The elastic constant C12, mean nearest-neighbour distance and elastic constant C44 shown here for 11 crystals that contain oxygen are calculated values. LAMMPS was used, with rigid-ion Morse as the method.

```
crystal             C12 (GPa)  mean nearest-neighbour distance (Å)  C44 (GPa)
Ca4ZnO5 (I4/m)           78.3                                 2.24         52
BaSrZr2O6 (P4/mmm)       78.6                                 2.26         76
SrMgO2 (P4/mmm)          78.6                                 2.41         43
MgZn3O4 (P4/mmm)         97.8                                 2.08        118
MgO (P4_2/mnm)          100.7                                 1.97         31
AlCuSn2O6 (R3)          107.6                                 1.96         53
MgZn4O5 (I-4)           116.7                                 1.97         66
MgZn5O6 (R3)            135.5                                 1.96         43
Mg2ZrO4 (spinel)        152.5                                 2.04         85
ScFeO3 (R32)            162.3                                 2.01        115
ZrGe2O6 (P-31m)         173.4                                 1.90        176
```

- Crystals with a larger mean nearest-neighbour distance tend to have a lower elastic constant C12.
- An exception is found for ScFeO3 and AlCuSn2O6: the mean nearest-neighbour distance of ScFeO3 is larger (2.01 Å against 1.96 Å), yet its elastic constant C12 is higher (162.3 GPa against 107.6 GPa).
- The tendency is also broken by Mg2ZrO4 and MgO. With 2.04 Å, the mean nearest-neighbour distance of Mg2ZrO4 is larger than the 1.97 Å of MgO, whereas its elastic constant C12 of 152.5 GPa is higher than the 100.7 GPa of MgO.
- Of all crystals in the table, ZrGe2O6 has the smallest mean nearest-neighbour distance (1.90 Å) and SrMgO2 the largest (2.41 Å).